## Worked example: work function and density of states near the Fermi level of films that contain zirconium

This table gives calculated values of work function and density of states near the Fermi level for 6 films that contain zirconium. The calculations were done with rSCAN in GPAW. Before these calculations, the crystal structures were relaxed with a different method, PBE.

```
crystal,crystal structure,film,work function (eV),DOS within 0.2 eV of the Fermi level (states/eV per atom)
ZrHf2TaSi4(100),–,"11 Å, Ta at the surface",4.22,0.403
ZrN(001),rock salt,11.5 Å,2.30,0.337
ZrNiGe2(100),Pmn2_1,7.9 Å,4.21,0.494
ZrNbCN(110),P4/mmm,6.9 Å,2.97,0.388
ZrHfSi2(100),–,"11 Å, Zr at the surface",3.72,0.467
ZrSi(010),–,"8 Å, Si at the surface",3.62,0.427
```

As a rule, crystals with a larger work function also have a higher density of states near the Fermi level, though there are exceptions. Not every pair follows this. The density of states near the Fermi level of ZrHf2TaSi4(100) (0.403 states/eV per atom) is lower than that of ZrHfSi2(100) (0.467 states/eV per atom), even though ZrHf2TaSi4(100) has a larger work function, 4.22 eV against 3.72 eV. The work function of ZrHf2TaSi4(100) is 4.22 eV, very close to the 4.21 eV of ZrNiGe2(100). Their density of states near the Fermi level, on the other hand, is quite different, at 0.403 states/eV per atom and 0.494 states/eV per atom.